# Films with (001) faces: calculated surface energy and work function

The table below contains 14 films with (001) faces, together with their surface energy and work function as calculated in VASP with PBEsol.

```json
[
  {"crystal": "AgAu2Sn(001)", "crystal structure": "Cmcm", "film": "7.4 Å", "surface energy (J/m²)": 0.69, "work function (eV)": 4.7},
  {"crystal": "Ir(001)", "crystal structure": "fcc", "film": "7.7 Å", "surface energy (J/m²)": 3.38, "work function (eV)": 5.7},
  {"crystal": "Pb3SeS2(001)", "crystal structure": "Immm", "film": "19.0 Å", "surface energy (J/m²)": 0.48, "work function (eV)": 4.2},
  {"crystal": "InBi(001)", "crystal structure": "P4/nmm", "film": "19.5 Å", "surface energy (J/m²)": 0.29, "work function (eV)": 4.3},
  {"crystal": "Co2P(001)", "crystal structure": "Pnma", "film": "9.8 Å", "surface energy (J/m²)": 2.33, "work function (eV)": 4.9},
  {"crystal": "Cu5Pt(001)", "crystal structure": "P2/m", "film": "18.7 Å", "surface energy (J/m²)": 1.76, "work function (eV)": 5.0},
  {"crystal": "ZnCu2(001)", "crystal structure": "Cmcm", "film": "3.7 Å", "surface energy (J/m²)": 1.57, "work function (eV)": 4.4},
  {"crystal": "PtGe2(001)", "crystal structure": "Pnnm", "film": "11.7 Å", "surface energy (J/m²)": 1.19, "work function (eV)": 4.6},
  {"crystal": "Mg2Zn(001)", "crystal structure": "C2/m", "film": "14.2 Å", "surface energy (J/m²)": 0.82, "work function (eV)": 3.5},
  {"crystal": "MgPb(001)", "crystal structure": "Pmma", "film": "21.4 Å", "surface energy (J/m²)": 0.46, "work function (eV)": 3.9},
  {"crystal": "AlCo(001)", "crystal structure": "P2_13", "film": "6.8 Å", "surface energy (J/m²)": 2.42, "work function (eV)": 4.6},
  {"crystal": "NiAu(001)", "crystal structure": "C2/m", "film": "8.6 Å", "surface energy (J/m²)": 1.56, "work function (eV)": 5.3},
  {"crystal": "Fe2CoNi(001)", "crystal structure": "Cmcm", "film": "6.1 Å", "surface energy (J/m²)": 2.38, "work function (eV)": 4.9},
  {"crystal": "In(001)", "crystal structure": "Cmce", "film": "12.6 Å", "surface energy (J/m²)": 0.45, "work function (eV)": 4.0}
]
```

The surface energy ranges from 0.29 J/m² for InBi(001) to 3.38 J/m² for Ir(001). Crystals with a higher surface energy tend to have a larger work function as well. One exception concerns AlCo(001) and NiAu(001). The surface energy is higher for AlCo(001) (2.42 J/m²) than for NiAu(001) (1.56 J/m²), while the work function of AlCo(001), at 4.6 eV, is smaller than that of NiAu(001), at 5.3 eV. For the 3 crystals that contain cobalt, the surface energy averages 2.38 J/m². The other crystals average 1.15 J/m². Although the surface energy of ZnCu2(001) (1.57 J/m²) is close to that of NiAu(001) (1.56 J/m²), their work function differs clearly: 4.4 eV against 5.3 eV.